**Calculated elastic constant C13 and elastic constant C44 for crystals that contain lithium**

Each row is one of 10 crystals that contain lithium. The columns hold the elastic constant C13 and elastic constant C44. We calculated them in MACE 0.3.16 with MACE-MPA-0+D3(BJ).

| crystal | structure | C13 (GPa) | C44 (GPa) |
|---|---|---|---|
| Li2NbVO6 | R-3 | 98 | 95 |
| Li2PdH4 | I4/mmm | 9 | 10 |
| LiAgCl2 | P4/mmm | 30 | 11 |
| LiGaSe2 | I-42d | 37 | 30 |
| NaLiTe | P4/nmm | 14 | 9 |
| CsLiNb2O6 | R3 | 16 | 9 |
| Li3NbTe3Se | R3m | 12 | 10 |
| LiCoO2 | R-3m | 95 | 45 |
| Li4GaIn3Se8 | R3m | 21 | 11 |
| Li2NiH4 | I4/mmm | 4 | 4 |

Crystals with a higher elastic constant C44 tend to have a higher elastic constant C13 as well. Take Li2PdH4 and NaLiTe. The elastic constant C44 of Li2PdH4 is higher, 10 GPa against 9 GPa. But its elastic constant C13 is lower, 9 GPa against 14 GPa. The mean elastic constant C44 is 50 GPa for the 3 crystals that contain oxygen. It is 12 GPa for all the others.